Below are the basal-plane thermal expansion coefficient at 300 K, heat capacity at 300 K, Debye temperature and elastic constant C44 of 6 crystals that contain tin, all calculated in UPET at the PET-OMAD-S level.

```
crystal             basal-plane thermal expansion coefficient at 300 K (×10⁻⁶/K)  isobaric heat capacity at 300 K (J/(K·mol of atoms))  elastic Debye temperature (K)  C44 (GPa)
SnO2 (I4_1/amd)                                                            -1.52                                                  19.1                          379.8       29.0
SiSn (P-6m2)                                                                5.68                                                  22.5                          283.1       26.1
NaSnP (P6_3mc)                                                             18.01                                                  24.2                          244.9       12.4
KSnBi (P6_3mc)                                                              4.23                                                  25.0                          141.3       12.2
Cd3SnSe4 (P4/mmm)                                                          18.12                                                  25.2                          232.8       20.4
Rb2HgSnTe4 (I-42m)                                                         27.79                                                  25.5                          122.3        6.2
```

SnO2 has the highest elastic constant C44 in the table, 29.0 GPa, and Rb2HgSnTe4 the lowest, 6.2 GPa. Crystals with a higher elastic constant C44 mostly have a higher Debye temperature as well.

Cd3SnSe4 goes against this: its elastic constant C44 is higher than that of NaSnP (20.4 GPa against 12.4 GPa), yet its Debye temperature is lower (232.8 K against 244.9 K). The elastic constant C44 hardly separates NaSnP (12.4 GPa) from KSnBi (12.2 GPa), but the Debye temperature does: 244.9 K against 141.3 K.